# Crystals of two elements: calculated densities

For 13 crystals of two elements, the densities were calculated with MACE-MPA-0 in MACE 0.3.16. The values are collected in the following table. Unlike the other columns, the mean atomic mass is obtained from the formula rather than from the calculations.

| crystal | density (g/cm³) | mean atomic mass (u) |
|---|---|---|
| InS (Pnnm) | 4.893 | 73 |
| AlIn (CsCl type) | 5.377 | 71 |
| Ta2O5 (Pbam) | 6.034 | 63 |
| SbO2 (Pna2_1) | 6.195 | 51 |
| V3Ga (Pm-3n) | 6.764 | 56 |
| PdO2 (fluorite) | 7.276 | 46 |
| ZnCu7 (P2/m) | 8.632 | 64 |
| Zr3Au (Pm-3n) | 9.480 | 118 |
| Pd3P (Pnma) | 9.707 | 88 |
| PbO (NiAs type) | 10.218 | 112 |
| Zn3Au (P-6m2) | 10.291 | 98 |
| FeAu3 (C2/m) | 16.015 | 162 |
| HgPt (P4/mmm) | 18.156 | 198 |

In general, a higher density goes with a higher mean atomic mass, although the trend is not strict. The trend does not hold for PdO2 and InS. Although the density of PdO2 is higher, at 7.276 g/cm³ compared with 4.893 g/cm³, its mean atomic mass is lower: 46 u against 73 u. The lower density of InS despite its heavier atoms follows from its volume per atom, 24.9 Å³ compared with 10.5 Å³ for PdO2. Averaged over the 3 crystals that contain gold, the density is 11.929 g/cm³. For the remaining crystals the mean is 8.325 g/cm³. Among these crystals, HgPt has the highest density, at 18.156 g/cm³, and InS the lowest, at 4.893 g/cm³.